**Table of formation energy and lattice parameter a, crystals of space group P3m1 that contain nitrogen**

Below are formation energy and lattice parameter a of 16 crystals of space group P3m1 that contain nitrogen. The values come from r2SCAN calculations run in the unnamed plane-wave code. Mean atomic mass follows directly from composition and needs no calculation.

```
crystal,mean atomic mass (u),formation energy (eV/atom),a (Å)
AlInBN3,32.4,-0.48,3.0771
Y3Sc2InN6,46.3,-1.66,3.3546
AlIn5As3N3,72.3,-0.08,3.8481
HfNbV2N4,53.7,-1.30,2.9172
In2PN,68.7,-0.04,3.8393
HfTaNb2N4,75.2,-1.41,3.0027
ScAlIn4N6,51.3,-0.58,3.4643
ZrMo2CN2,53.9,-0.59,3.1106
AlGa2In3N6,49.6,-0.44,3.3433
AlGa2As2N,55.0,-0.36,3.7131
HfNbN,95.1,-1.20,3.1587
TiTaNb2N4,58.8,-1.44,2.9572
Al6AsPN4,27.0,-0.95,3.3553
ZrTaNb2N4,64.3,-1.43,3.0083
Ti2Ta2CN,80.6,-1.00,3.0593
Ga3AlN4,36.5,-0.89,3.1632
```

Lattice parameter a and formation energy tend to rise together: where lattice parameter a is larger, formation energy is usually higher. Y3Sc2InN6 and Ti2Ta2CN break the pattern. Lattice parameter a: 3.3546 Å for Y3Sc2InN6, 3.0593 Å for Ti2Ta2CN. Formation energy: -1.66 eV/atom for Y3Sc2InN6, -1.00 eV/atom for Ti2Ta2CN, so the formation energy of Y3Sc2InN6 is lower. Averaged over the 3 crystals that contain arsenic, lattice parameter a is 3.6388 Å. Over the remaining crystals it is 3.1889 Å. The series TiTaNb2N4 2.9572 Å, ZrTaNb2N4 3.0083 Å, HfTaNb2N4 3.0027 Å shows no steady trend in lattice parameter a. Similar lattice parameter a does not mean similar formation energy. Y3Sc2InN6: 3.3546 Å, -1.66 eV/atom. Al6AsPN4: 3.3553 Å, -0.95 eV/atom.

Calculations of this kind leave open whether each crystal can be made. Some of them exist only on paper.